# Crystals that contain nickel: maximum atomic spin moments

Collected here are 6 crystals that contain nickel together with their maximum atomic spin moments, as calculated in the unnamed code with HSE03. The geometries were taken from an earlier relaxation with PBE, a method different from the one used here. The column with the mean atomic mass comes from the formula of each crystal, not from the calculations.

```
crystal            max. spin moment of an atom (μB)  mean atomic mass (u)
NiAgO2 (P6_3/mmc)                              1.20                  49.6
TiNiO3 (R-3)                                   1.71                  30.9
NiO (NiAs type)                                1.67                  37.3
Mn3NiTe4 (C2/m)                                4.36                  91.7
La2NiS4 (I4/mmm)                               0.64                  66.4
YNiO3 (Pnma)                                   1.16                  39.1
```

Knowing the mean atomic mass of one of these crystals tells us little about its maximum atomic spin moment.